Point defects in crystals that contain arsenic and their maximum gap near the Fermi level, change in volume per atom and distance to the site's neighbours

Listed here are 16 point defects in crystals that contain arsenic together with their maximum gap near the Fermi level, change in volume per atom and distance to the site's neighbours, each value having been calculated at the r2SCAN level in VASP.

\begin{tabular}{lrrrrr}
\hline
crystal & crystal structure & defect & max. gap near the Fermi level (eV) & change in volume (\%) & mean distance to neighbours (Å) \\
\hline
Al4GaAs5 & Cm & 12.5\% Cd & 1.6 & 1.946 & 2.6217 \\
Mg4AsBr3Cl2 & P-62m & Se-doped, cell of 30 atoms & 1.3 & 1.047 & 2.5229 \\
AlGaAsP & P3m1 & Ge-doped, cell of 36 atoms & 1.3 & 0.188 & 2.4248 \\
Al2AsP & Pm & 16.7\% C & 1.3 & -4.373 & 2.0105 \\
Al2In2AsP3 & Pm & Te-doped, cell of 32 atoms & 1.2 & 1.695 & 2.7642 \\
AlGa2As3 & P6\_3mc & In-doped, cell of 36 atoms & 1.1 & 1.256 & 2.6026 \\
BeSiAs2 & I-42d & Se-doped, cell of 32 atoms & 1.1 & -0.011 & 2.3853 \\
Ga3AlAs4 & Pmm2 & Ge-doped, cell of 32 atoms & 1.0 & 1.031 & 2.5189 \\
AlInAs2 & P-4m2 & Sn-doped, cell of 32 atoms & 0.9 & 2.374 & 2.7068 \\
B3SbAs2 & P3m1 & Te-doped, cell of 24 atoms & 0.8 & 2.401 & 2.2727 \\
Ga2InAs2P & Imm2 & 10\% S & 0.8 & 0.794 & 2.5306 \\
Be2SiGeAs4 & I-4 & Te-doped, cell of 32 atoms & 0.7 & 1.934 & 2.5394 \\
In4AsP3 & I-42m & Te-doped, cell of 32 atoms & 0.6 & 3.109 & 2.8713 \\
Al3BAs4 & R3m & Ga-doped, cell of 32 atoms & 0.6 & -0.067 & 2.4207 \\
AlGa3Sb2As2 & Pmm2 & 12.5\% Ge & 0.4 & 0.088 & 2.4512 \\
GaIn5As4P2 & Cm & Zn-doped, cell of 24 atoms & 0.4 & -2.261 & 2.4296 \\
\hline
\end{tabular}

Among the crystals in the table, Te-doped In4AsP3 has the largest distance to the site's neighbours, at 2.8713 Å, while Al2AsP with 16.7% C has the smallest, at 2.0105 Å. A larger change in volume per atom is usually accompanied by a larger distance to the site's neighbours in this table. An exception is Te-doped B3SbAs2 compared with Ga2InAs2P with 10% S. Its change in volume per atom is larger: 2.401 % versus 0.794 %. Its distance to the site's neighbours is smaller: 2.2727 Å versus 2.5306 Å. The 5 crystals that contain indium have a mean distance to the site's neighbours of 2.6605 Å, compared with 2.4337 Å for the others.